Crystals that contain aluminium: minimum direct gap, volume per atom, formation energy and effective electron mass

This table covers 6 crystals that contain aluminium. For each crystal it gives the minimum direct gap, volume per atom, formation energy and effective electron mass. The values come from calculations with RPBE in GPAW.

| crystal | structure | minimum direct gap (eV) | volume per atom (Å³) | formation energy (eV/atom) | electron mass (mₑ) |
|---|---|---|---|---|---|
| AlGaIn2O6 | P-6m2 | 1.8 | 11.980 | -1.7808 | 0.22 |
| Al2InSbP2 | I-4m2 | 0.9 | 26.099 | -0.3202 | 0.13 |
| ZrAlAg2BO6 | R3m | 1.0 | 14.270 | -1.8094 | 0.38 |
| Al5InP6 | P3m1 | 2.0 | 22.212 | -0.5527 | 0.36 |
| LaAl2BiO6 | Fm-3m | 2.1 | 11.313 | -2.3995 | 0.26 |
| LaLuAl2O6 | Fm-3m | 3.3 | 10.922 | -2.9106 | 0.53 |

Compare the effective electron mass with the formation energy. Where the effective electron mass is larger, the formation energy tends to be lower. Not every pair follows the trend. For ZrAlAg2BO6, the effective electron mass is 0.38 mₑ and the formation energy is -1.8094 eV/atom. For LaAl2BiO6, they are 0.26 mₑ and -2.3995 eV/atom. So ZrAlAg2BO6 has the larger effective electron mass but the higher formation energy. Take the 3 crystals that contain indium. Their effective electron masses average 0.24 mₑ. The remaining crystals average 0.39 mₑ.